Lattice parameter c and volume per atom for a set of crystals of space group I4_1/a that contain oxygen

The table below lists lattice parameter c and volume per atom for 6 crystals of space group I4_1/a that contain oxygen, all calculated at the PBE level with Quantum ESPRESSO. Densities from PBE are usually slightly too low, since the volumes it gives are slightly larger than measured.

| crystal | c (Å) | volume per atom (Å³) |
|---|---|---|
| BiAsO4 | 11.8877 | 13.213 |
| CaWO4 | 11.5060 | 13.488 |
| SrWO4 | 12.1317 | 15.253 |
| BaWO4 | 12.8983 | 17.462 |
| KIO4 | 13.0107 | 18.681 |
| RbIO4 | 13.4844 | 20.685 |

At 20.685 Å³, the volume per atom of RbIO4 is the largest in the set, while BiAsO4 comes lowest with 13.213 Å³. In general, the lattice parameter c is larger where the volume per atom is larger, with some exceptions. For CaWO4 and BiAsO4, things go the other way: CaWO4 leads in volume per atom with 13.488 Å³ against 13.213 Å³, but its lattice parameter c is smaller, at 11.5060 Å compared with 11.8877 Å.